Calculated values (LDA, the unnamed code) of the distance to the site's neighbours and maximum atomic spin moment are tabulated for 7 point defects in crystals that contain yttrium.

```
crystal   crystal structure                      defect  mean distance to neighbours (Å)  max. spin moment of an atom (μB)
YB6                   Pm-3m                    12.5% Er                             2.97                             2.265
LaYO3                 P-3m1  Ba-doped, cell of 30 atoms                             2.71                             0.156
YScAl2O6                 R3  Ge-doped, cell of 40 atoms                             2.09                             0.145
Y2O3                   R-3c  As-doped, cell of 30 atoms                             2.94                             0.449
YTaO4                  C2/c  Mg-doped, cell of 24 atoms                             2.30                             0.110
Y2ScAlN4               R-3m   C-doped, cell of 32 atoms                             2.29                             0.348
LaYAl2O6                R32  Pb-doped, cell of 40 atoms                             2.20                             0.139
```

- The largest maximum atomic spin moment in the table is found for YB6 with 12.5% Er (2.265 μB), the smallest for Mg-doped YTaO4 (0.110 μB).
- Crystals with a larger maximum atomic spin moment mostly have a larger distance to the site's neighbours as well.
- Against the tendency, the distance to the site's neighbours of Ge-doped YScAl2O6 is smaller than that of Mg-doped YTaO4 (2.09 Å against 2.30 Å), although Ge-doped YScAl2O6 has the larger maximum atomic spin moment (0.145 μB against 0.110 μB).